Computed mean nearest-neighbour distance and density for a set of crystals of three elements

Calculations with r2SCAN in VASP yielded the mean nearest-neighbour distance and density of 10 crystals of three elements, which are listed below. The mean atomic mass listed in the table follows from the composition and requires no calculation.

| crystal | mean atomic mass (u) | mean nearest-neighbour distance (Å) | density (g/cm³) |
|---|---|---|---|
| TiV2H4 (I4_1/a) | 21.97 | 1.8120 | 4.881 |
| CdTiO3 (R-3) | 41.65 | 1.9581 | 5.805 |
| MgZn3O4 (Cm) | 35.56 | 1.9683 | 4.982 |
| TaNb2N3 (P-62m) | 68.13 | 2.2086 | 10.453 |
| MgNi4S6 (R-3) | 41.04 | 2.3169 | 4.649 |
| Al5GaP6 (Cm) | 32.54 | 2.3673 | 2.643 |
| TaNb3P4 (Cm) | 72.95 | 2.5337 | 7.626 |
| Cd2Hg5Te7 (R3m) | 151.50 | 2.8439 | 7.092 |
| CdPb2Se3 (P-3m1) | 127.29 | 2.9749 | 7.768 |
| SnPb2Se3 (I4/mmm) | 128.34 | 3.0339 | 7.402 |

The mean nearest-neighbour distance ranges from 1.8120 Å for TiV2H4 to 3.0339 Å for SnPb2Se3. Crystals with a higher mean atomic mass tend to have a larger mean nearest-neighbour distance as well. One departure from the trend involves CdTiO3 and Al5GaP6: CdTiO3 has the higher mean atomic mass of the two (41.65 u versus 32.54 u) but the smaller mean nearest-neighbour distance (1.9581 Å versus 2.3673 Å).